Each of the 12 point defects in crystals that contain nitrogen below appears with its maximum shift of a host atom and defect formation energy, computed with PBE in VASP.

| crystal | crystal structure | defect | max. shift of a host atom (Å) | defect formation energy (eV) |
|---|---|---|---|---|
| Al2GaInN4 | P-42m | N-on-Al antisite, cell of 32 atoms | 0.4 | 8.61 |
| B2AsN | P-4m2 | As-on-N antisite, cell of 32 atoms | 0.4 | 0.22 |
| Al2InN3 | Cm | Al vacancy (site 2 of 4), cell of 35 atoms | 0.3 | 8.86 |
| Ge3Sn3N8 | R3 | N vacancy (next to 3 Sn), cell of 27 atoms | 0.2 | 0.52 |
| W3MoN4 | P3m1 | W vacancy (site 3 of 3), cell of 31 atoms | 0.2 | 1.45 |
| GaInN2 | P-4m2 | Ga-on-In antisite, cell of 32 atoms | 0.2 | −1.08 |
| GaAlN2 | R-3m | Ga vacancy, cell of 27 atoms | 0.1 | 4.20 |
| Si2GeN4 | P2_1/m | Cu interstitial, cell of 29 atoms | 0.1 | 3.94 |
| Hf3TiC3N | R3m | Hf vacancy (site 1 of 3), cell of 31 atoms | 0.1 | 8.53 |
| Y2ScAlN4 | R-3m | N vacancy (next to 3 Sc and 3 Y), cell of 31 atoms | 0.1 | 3.56 |
| AlGa5N6 | Cm | Al-on-Ga antisite (site 1 of 5), cell of 24 atoms | 0.1 | −1.87 |
| TaNbN2 | P-3m1 | N vacancy (next to 6 Nb), +1.2% biaxial strain in the (0001) plane, cell of 31 atoms | 0.0 | 2.71 |

Of all entries, the Al vacancy in Al2InN3 has the highest defect formation energy (8.86 eV) and the Al-on-Ga antisite in AlGa5N6 the lowest (−1.87 eV). The defect formation energy and the maximum shift of a host atom show no clear relation in this table. With almost equal defect formation energy, 8.61 eV for the N-on-Al antisite in Al2GaInN4 and 8.53 eV for the Hf vacancy in Hf3TiC3N, the two differ clearly in maximum shift of a host atom: 0.4 Å against 0.1 Å. For these neutral defects, the energies assume that atoms are exchanged with the pure elements.